The following table collects the refractive index, maximum zone-centre phonon frequency without LO shift and Young's modulus for 7 crystals that contain nitrogen. Every entry comes from a calculation with PBEsol in VASP.

\begin{tabular}{lrrrr}
\hline
crystal & structure & long-wavelength refractive index & max. phonon at Γ, no LO shift (cm⁻¹) & Young's modulus (GPa) \\
\hline
RbN3 & R-3m & 1.496 & 2187.88 & 11 \\
Ge2N2O & Cmc2\_1 & 2.026 & 881.83 & 145 \\
Mg3Zn3W2N8 & Pm & 2.427 & 895.68 & 154 \\
Sc3AlN4 & P-43m & 2.528 & 626.32 & 133 \\
Al3PN2 & Cmc2\_1 & 2.622 & 675.02 & 202 \\
YAl2InN4 & P2/m & 2.828 & 641.93 & 309 \\
Y2ScInN4 & R3m & 3.168 & 586.61 & 273 \\
\hline
\end{tabular}

Reading down the maximum zone-centre phonon frequency without LO shift column, RbN3 has the highest value at 2187.88 cm⁻¹, and Y2ScInN4 has the lowest at 586.61 cm⁻¹. Now compare maximum zone-centre phonon frequency without LO shift with refractive index. On the whole, the crystals with a higher maximum zone-centre phonon frequency without LO shift are the ones whose refractive index is lower. An exception appears with Mg3Zn3W2N8 and Ge2N2O. Although Mg3Zn3W2N8 has the higher maximum zone-centre phonon frequency without LO shift (895.68 cm⁻¹ against 881.83 cm⁻¹), its refractive index of 2.427 is higher than the 2.026 of Ge2N2O. If we pick out the 3 crystals that contain aluminium, their mean maximum zone-centre phonon frequency without LO shift is 647.76 cm⁻¹, compared with 1138.00 cm⁻¹ for the remaining ones.